Computed mean nearest-neighbour distance, energy above the bulk and minimum direct gap for single layers

For 10 single layers, the mean nearest-neighbour distance, energy above the bulk and minimum direct gap were calculated with PBE+D3(BJ) in GPAW 26.7.0 and are given in the table.

```
crystal      mean nearest-neighbour distance (Å)  energy above the bulk (J/m²)  minimum direct gap (eV)
Hf2PS2Cl                                   2.534                          0.39                    0.353
MoPBr                                      2.511                          0.95                    0.293
CuCl                                       2.170                          0.25                    2.564
Ga4In2Se3S3                                2.433                          0.29                    2.066
Ga4SeS3                                    2.377                          0.29                    2.377
CdBr2                                      2.797                          0.20                    3.294
InSbSe3                                    2.766                          0.39                    1.284
SiSeS                                      2.376                          0.37                    1.421
AsPTeSe2                                   2.509                          0.51                    0.468
TiPI                                       2.569                          0.55                    0.922
```

Of all entries, MoPBr has the highest energy above the bulk (0.95 J/m²) and CdBr2 the lowest energy above the bulk (0.20 J/m²). As a tendency, the energy above the bulk and the minimum direct gap move in opposite directions.

Compared with Hf2PS2Cl, TiPI goes against the tendency. Its energy above the bulk is higher (0.55 J/m² against 0.39 J/m²), but its minimum direct gap is larger (0.922 eV against 0.353 eV). Averaged over the 4 crystals that contain phosphorus, the energy above the bulk is 0.60 J/m². The remaining crystals average 0.30 J/m².